The numbers in this table are calculated, not measured: work function and density of states near the Fermi level for 8 films that contain cobalt, from r2SCAN+rVV10 runs in the unnamed plane-wave code. The crystal structures were relaxed beforehand with r2SCAN.

| crystal | crystal structure | film | work function (eV) | DOS within 0.2 eV of the Fermi level (states/eV per atom) |
|---|---|---|---|---|
| FeCo4Ni4(001) | I4/mmm | 6.9 Å | 4.7 | 1.00 |
| Ta8Co(110) | I4/mmm | 13.5 Å | 5.0 | 0.90 |
| Al5CoRu4(110) | P4/mmm | 8.3 Å | 4.9 | 0.88 |
| ZrHfCo4Si4(010) | C2/m | 3.7 Å | 4.8 | 0.76 |
| HfCo4Ge6(100) | I-42m | 9.2 Å | 4.6 | 0.61 |
| CoIrSiGe(100) | P2_1 | 18.4 Å | 4.7 | 0.51 |
| Al5Co4Ru(101) | P4/mmm | 11.2 Å | 4.1 | 0.34 |
| La2CoCuO6(11-20) | R-3 | 5.5 Å | 5.4 | 0.16 |

Knowing the work function here doesn't tell you much about the density of states near the Fermi level.